This table holds calculated band gaps of 6 crystals of space group Cm that contain phosphorus. Method: WC, program: FLEUR. Atomic positions and cells were first relaxed with PBE. The mean atomic mass is not a calculated result. It follows from the formula.

```
crystal     band gap (eV)  mean atomic mass (u)
AlGa3P4             1.289                  45.0
Ga4AsP3             1.028                  55.8
AlGaIn2P4           0.978                  56.3
GaInP2              0.699                  61.6
Ga6As5P             0.251                  68.7
GaIn3As2P2          0.000                  78.2
```

Sorted by the band gap, the crystals stand in exactly the reverse order of the sort by the mean atomic mass. Of all crystals here, AlGa3P4 has the largest band gap and GaIn3As2P2 the smallest.